# Degree of spin polarisation near the Fermi level, maximum atomic spin moment and lattice parameter c calculated for crystals of space group R-3c

The table below gives the degree of spin polarisation near the Fermi level, maximum atomic spin moment and lattice parameter c of 9 crystals of space group R-3c. All values were obtained from r2SCAN calculations carried out in VASP.

| crystal | degree of spin polarisation (%) | max. spin moment of an atom (μB) | c (Å) |
|---|---|---|---|
| TiBO3 | 100.00 | 0.92 | 14.837 |
| ScNiO3 | 100.00 | 0.94 | 12.221 |
| NiCl3 | 60.87 | 0.96 | 15.689 |
| Co3C | 69.88 | 1.35 | 12.718 |
| LaVO3 | 100.00 | 1.81 | 13.406 |
| V2O3 | 100.00 | 1.90 | 14.039 |
| Fe3C | 54.09 | 2.43 | 13.098 |
| CoF3 | 99.94 | 3.25 | 13.233 |
| FeCO3 | 100.00 | 3.66 | 15.092 |

Of the crystals considered, FeCO3 has the largest maximum atomic spin moment, at 3.66 μB, whereas TiBO3, at 0.92 μB, has the smallest. No clear relationship between the degree of spin polarisation near the Fermi level and the maximum atomic spin moment is apparent in this table. A similar degree of spin polarisation near the Fermi level does not imply a similar maximum atomic spin moment: V2O3 and CoF3, at 100.00 % and 99.94 %, have maximum atomic spin moments of 1.90 μB and 3.25 μB respectively.